**Results for crystals of four elements: minimum direct gap and effective hole mass**

The values of minimum direct gap and effective hole mass shown here for 10 crystals of four elements were obtained from calculations with PBEsol, run in VASP.

```
crystal      structure  minimum direct gap (eV)  hole mass (mₑ)
MgZnAs2O7           C2                    2.717             3.4
Li2TaAsO6           R3                    3.305             2.7
TiCdB2O6           R-3                    2.885             1.1
Ti2NiPtGe2         R3m                    1.205             1.0
NaLi2LaP2        P-3m1                    1.065             0.5
SrHf2PbS6         Amm2                    0.925             0.4
Sc2AlGaN4         Imm2                    0.654             0.3
MgCd5Te3Se3       P3m1                    0.300             0.2
Ca2Mg4Bi3Sb       P3m1                    0.753             0.1
K2Ge2I3Br3          Cm                    0.591             0.1
```

Of all the entries, Li2TaAsO6 reaches the largest minimum direct gap and MgCd5Te3Se3 the smallest, with 3.305 eV and 0.300 eV respectively. On the whole, effective hole mass and minimum direct gap rise together in this table: where the effective hole mass is larger, the minimum direct gap is mostly larger too. The tendency does not hold for MgCd5Te3Se3 and Ca2Mg4Bi3Sb. Although the effective hole mass of MgCd5Te3Se3 is larger (0.2 mₑ compared with 0.1 mₑ), its minimum direct gap of 0.300 eV is smaller than the 0.753 eV of Ca2Mg4Bi3Sb. The 3 crystals that contain oxygen have a mean minimum direct gap of 2.969 eV, compared with 0.785 eV for the others.